The table holds calculated density and volume per atom. It covers 7 crystals of space group Pmmm. The calculations used PBE in CP2K 2026.2. The mean atomic mass is taken directly from the formula.

| crystal | density (g/cm³) | mean atomic mass (u) | volume per atom (Å³) |
|---|---|---|---|
| ZrNbB4 | 6.457 | 38 | 9.745 |
| TaNb3C4 | 9.415 | 63 | 11.194 |
| TaGaNi3Cu3 | 10.160 | 77 | 12.613 |
| CrW3O12 | 6.186 | 50 | 13.346 |
| Zn4Cu2AuRh | 10.123 | 86 | 14.117 |
| TiTaSiGe | 8.537 | 82 | 16.025 |
| Zn2Pb2Te3Se | 7.187 | 126 | 29.080 |

The volume per atom and the mean atomic mass tend to rise together. A larger volume per atom usually comes with a higher mean atomic mass. Not every pair fits. For CrW3O12 the volume per atom is 13.346 Å³ and the mean atomic mass is 50 u. For TaNb3C4 they are 11.194 Å³ and 63 u. The mean atomic mass of CrW3O12 is lower, although its volume per atom is larger. The largest volume per atom belongs to Zn2Pb2Te3Se, at 29.080 Å³. The smallest volume per atom belongs to ZrNbB4, at 9.745 Å³.